## Calculated elastic constant C11, maximum zone-centre phonon frequency without LO shift, elastic constant C44 and longitudinal speed of sound of crystals of space group R3

The table that follows gathers 13 crystals of space group R3 together with their elastic constant C11, maximum zone-centre phonon frequency without LO shift, elastic constant C44 and longitudinal speed of sound. The values are not measured but calculated, with r2SCAN as implemented in the unnamed code. These results do not tell us which of the crystals can be made in practice. Several of them exist only as calculated structures.

```
crystal    C11 (GPa)  max. phonon at Γ, no LO shift (cm⁻¹)  C44 (GPa)  longitudinal speed of sound (km/s)
MgZnSn2O6        309                                 636.0         54                               6.434
GaIn2BiO6        281                                 606.2         57                               5.619
LaSc2AlO6        299                                 694.1         61                               7.385
MgZnGe2O6        381                                 710.1         62                               7.398
MgZnSi2O6        460                                 794.6         72                               8.887
Ir4SiGe3         307                                 289.3         72                               4.632
ScGaIn2O6        330                                 650.9         77                               6.840
ScGa3O6          375                                 682.6         84                               7.689
Lu2AlGaO6        363                                 716.6         87                               5.782
Co4SiGe3         324                                 395.2         88                               6.066
Sc2AlGaO6        372                                 687.6         91                               8.358
Co3IrSi4         387                                 435.1        106                               6.678
ScAl3O6          435                                 732.3        123                               9.980
```

- A higher maximum zone-centre phonon frequency without LO shift goes, in most cases, with a higher longitudinal speed of sound.
- A counterexample: Lu2AlGaO6 (maximum zone-centre phonon frequency without LO shift 716.6 cm⁻¹, longitudinal speed of sound 5.782 km/s) and ScGaIn2O6 (maximum zone-centre phonon frequency without LO shift 650.9 cm⁻¹, longitudinal speed of sound 6.840 km/s). The maximum zone-centre phonon frequency without LO shift of Lu2AlGaO6 is higher, yet its longitudinal speed of sound is lower.
- The 10 crystals that contain oxygen have a mean maximum zone-centre phonon frequency without LO shift of 691.1 cm⁻¹, the others one of 373.2 cm⁻¹.
- A steady fall of the maximum zone-centre phonon frequency without LO shift appears in the series MgZnSi2O6 794.6 cm⁻¹, MgZnGe2O6 710.1 cm⁻¹, MgZnSn2O6 636.0 cm⁻¹, in which only one element changes, moving down a group.
- No crystal in the table exceeds MgZnSi2O6 in maximum zone-centre phonon frequency without LO shift (794.6 cm⁻¹), and none falls below Ir4SiGe3 (289.3 cm⁻¹).